Below are 15 crystals that contain caesium. Their band gap, mean nearest-neighbour distance and formation energy come from calculations with PBEsol, run in ABINIT 10.8.3. Keep in mind that the mean atomic mass is fixed by the formula. It is not an outcome of the calculations.

| crystal | band gap (eV) | mean nearest-neighbour distance (Å) | formation energy (eV/atom) | mean atomic mass (u) |
|---|---|---|---|---|
| CsSrF3 (cubic perovskite) | 6.285 | 2.566 | −3.42 | 55.50 |
| CsPbF3 (cubic perovskite) | 2.619 | 2.608 | −2.52 | 79.42 |
| CsRbZrCl6 (F-43m) | 3.582 | 2.719 | −2.07 | 58.03 |
| Cs2TeBrF6 (Fm-3m) | 0.000 | 2.440 | −2.06 | 58.73 |
| Cs2ScAgCl6 (P4/mmm) | 0.000 | 2.688 | −1.81 | 63.13 |
| Cs3Bi2Br9 (P-3m1) | 2.394 | 3.035 | −1.39 | 109.70 |
| Cs3Sb2Br9 (P-3m1) | 1.759 | 2.982 | −1.34 | 97.24 |
| Cs2Pb2I3Cl3 (P-4m2) | 1.458 | 3.162 | −1.33 | 116.73 |
| Cs2Sn2I3Cl3 (P-4m2) | 0.225 | 3.110 | −1.28 | 99.03 |
| CsPbI3 (cubic perovskite) | 1.194 | 3.391 | −1.19 | 144.16 |
| CsNbS3 (cubic perovskite) | 0.000 | 2.638 | −1.03 | 64.40 |
| CsRbO (half-Heusler) | 1.635 | 2.977 | −0.98 | 78.13 |
| Cs2Se3 (Cmc2_1) | 0.679 | 2.852 | −0.84 | 100.55 |
| CsRb3Se6 (Cm) | 0.680 | 2.820 | −0.80 | 86.31 |
| Cs2PtSi2 (P-3m1) | 0.369 | 2.750 | −0.01 | 103.41 |

Compare the columns for mean atomic mass and mean nearest-neighbour distance. Where the mean atomic mass is higher, the mean nearest-neighbour distance is mostly larger too. Not every pair fits. Compare CsPbF3 (mean atomic mass 79.42 u, mean nearest-neighbour distance 2.608 Å) with CsRbZrCl6 (mean atomic mass 58.03 u, mean nearest-neighbour distance 2.719 Å). The mean atomic mass is higher for CsPbF3, and yet the mean nearest-neighbour distance is smaller. Likewise, compare Cs2PtSi2 with Cs3Sb2Br9. The mean atomic mass is higher for Cs2PtSi2, at 103.41 u rather than 97.24 u. The mean nearest-neighbour distance does not follow this order. It is smaller for Cs2PtSi2, 2.750 Å against 2.982 Å.